# Crystals of space group P-6m2: elastic constant C12, transverse speed of sound, elastic constant C13 and minimum optical phonon frequency

We calculated the elastic constant C12, transverse speed of sound, elastic constant C13 and minimum optical phonon frequency of 7 crystals of space group P-6m2. The method was PET-OMAD-S, and the program was UPET.

```
crystal  C12 (GPa)  transverse speed of sound (km/s)  C13 (GPa)  min. optical phonon at Γ (cm⁻¹)
NiPtRu2      229.5                               2.8     184.10                            101.5
W2SiC        205.7                               3.4     195.68                            149.2
TaNb5C6      148.8                               3.6     157.88                             54.5
LaScO3       112.0                               3.0      64.24                            127.8
InCuAu2      110.2                               1.2     107.01                             48.3
Mo2SbAs       94.5                               3.0     152.96                            151.9
Zr4AlCd       92.3                               2.4      51.50                             63.6
```

Of all crystals here, W2SiC has the highest elastic constant C13. Its value is 195.68 GPa. The lowest elastic constant C13 belongs to Zr4AlCd, with 51.50 GPa. The elastic constant C13 and the elastic constant C12 tend to rise together. A higher elastic constant C13 usually comes with a higher elastic constant C12. Among the departures from this tendency is Mo2SbAs. Its elastic constant C13 of 152.96 GPa exceeds the 64.24 GPa of LaScO3, whereas its elastic constant C12 (94.5 GPa) is lower than the 112.0 GPa found for LaScO3.